We calculated the elastic constant C12 and formation energy of 13 crystals of space group P4/mmm that contain nickel with PET-OMat-S. The calculations used UPET. The table gives the results.

| crystal | C12 (GPa) | formation energy (eV/atom) |
|---|---|---|
| ZnAl3Ni4 | 140.9 | −0.56 |
| MnAl2Ni3 | 145.4 | −0.46 |
| FeNiSi4 | 96.0 | −0.36 |
| GaCo2NiN | 113.6 | −0.16 |
| Mn6AlNiC2 | 36.9 | −0.12 |
| Zn2GaNi | 41.8 | −0.10 |
| In2Ni | 34.8 | −0.08 |
| Mn4FeNi5 | 92.7 | −0.04 |
| Co5Ni2Pt3 | 7.3 | −0.02 |
| Co2NiPd | 78.2 | 0.07 |
| FeCo6Ni7 | 249.6 | 0.11 |
| CoNiW2 | 368.1 | 0.23 |
| NiAg | 77.2 | 0.28 |

The formation energy is highest for NiAg, at 0.28 eV/atom, and lowest for ZnAl3Ni4, at −0.56 eV/atom. In this table, elastic constant C12 and formation energy show no clear relation.